**Point defects in crystals that contain molybdenum: gap between filled and empty levels and defect formation energy from calculation**

This table gathers gap between filled and empty levels and defect formation energy for 12 point defects in crystals that contain molybdenum. All of them came from PBEsol calculations run in the unnamed code.

\begin{tabular}{lrrrr}
\hline
crystal & crystal structure & defect & gap between filled and empty levels (eV) & defect formation energy (eV) \\
\hline
Na2MoO4 & spinel & Mo vacancy, cell of 27 atoms & 1.91 & 16.962 \\
WMoS4 & – & S-on-W antisite, sheet, cell of 36 atoms & 0.44 & 6.015 \\
MoPbO4 & I4\_1/a & O vacancy, cell of 23 atoms & 0.03 & 5.245 \\
LiGaMo2O8 & P-1 & O vacancy (site 6 of 8), cell of 23 atoms & 1.37 & 4.726 \\
MoO3 & Pnna & O interstitial, cell of 33 atoms & 1.33 & 3.993 \\
W2MoS6 & – & S vacancy (next to 3 W), sheet, cell of 26 atoms & 1.31 & 3.013 \\
AgMo2BiO8 & I-4 & Cu interstitial, cell of 25 atoms & 0.00 & 2.365 \\
MoTe4Br & – & Te vacancy (site 1 of 4), sheet, cell of 35 atoms & 0.69 & 1.906 \\
Ba3SrMo4O16 & P1 & O interstitial, cell of 25 atoms & 3.00 & 0.998 \\
Mo5Te2Se8 & – & Te-on-Se antisite (site 4 of 8), sheet, cell of 30 atoms & 1.45 & 0.696 \\
WMo2S6 & – & Mo-on-W antisite, sheet, cell of 36 atoms & 1.75 & -0.166 \\
WMoO6 & Pc & W interstitial, cell of 33 atoms & 0.00 & -0.766 \\
\hline
\end{tabular}

Among these crystals, the Mo vacancy in Na2MoO4 had the highest defect formation energy, at 16.962 eV, and the W interstitial in WMoO6 the lowest, at −0.766 eV. In this table, the defect formation energy and the gap between filled and empty levels showed no clear relation to each other. The defect energies were for neutral defects, with atoms taken from or given to the pure elements.